The table lists Poisson's ratio and elastic constant C44 for 9 crystals that contain tin. All values were calculated with MACE-MPA-0 in MACE 0.3.16.

```
crystal      structure  Poisson's ratio  C44 (GPa)
Zr10AlSnPb6      P-31m            0.264      56.41
Ta4SnPbC4         P3m1            0.410      18.32
Ta3SnSe6      P6_3/mcm            0.270      23.90
Ba2SnPbO6        Fm-3m            0.264      60.76
Au2SnBi          P-6m2            0.414      16.18
CuSnO3             R3c            0.396      32.42
Si8Ge3Sn          P3m1            0.269      35.38
CdSnTeSe           R3m            0.337      13.39
MgSn2PbO6           R3            0.312      33.66
```

On the whole, the Poisson's ratio drops as the elastic constant C44 rises. Ta4SnPbC4 and CdSnTeSe go against the tendency. The elastic constant C44 is higher for Ta4SnPbC4, at 18.32 GPa against 13.39 GPa. Its Poisson's ratio is still higher, at 0.410 against 0.337.